**Record of shear modulus and longitudinal speed of sound for crystals of space group Fm-3m**

Below: shear modulus and longitudinal speed of sound for 11 crystals of space group Fm-3m, as calculated with PBE in SIESTA.

```
crystal    shear modulus (GPa)  longitudinal speed of sound (km/s)
NbW3                       118                               5.151
BaSrHf2O6                  102                               6.169
Ba2NbAlO6                  100                               6.842
Ta3Nb                       59                               4.358
Ba2LaNbO6                   43                               5.499
Na2LiAlF6                   36                               6.023
ZrNbCl6                     26                               5.727
Cs2NaGaF6                   19                               3.698
NaPF6                       14                               4.684
NaSbF6                       8                               3.588
NaAsF6                       8                               3.654
```

A higher longitudinal speed of sound tended to go with a higher shear modulus in this table. Against this tendency, the shear modulus of Na2LiAlF6 (36 GPa) was lower than that of NbW3 (118 GPa), even though Na2LiAlF6 had the higher longitudinal speed of sound (6.023 km/s against 5.151 km/s). Of the crystals in the table, Ba2NbAlO6 had the highest longitudinal speed of sound (6.842 km/s) and NaSbF6 the lowest longitudinal speed of sound (3.588 km/s). The series NaPF6 4.684 km/s, NaAsF6 3.654 km/s, NaSbF6 3.588 km/s showed the longitudinal speed of sound falling at each step down the group. Averaged over the 3 crystals that contain barium, the longitudinal speed of sound was 6.170 km/s, against 4.610 km/s for the rest.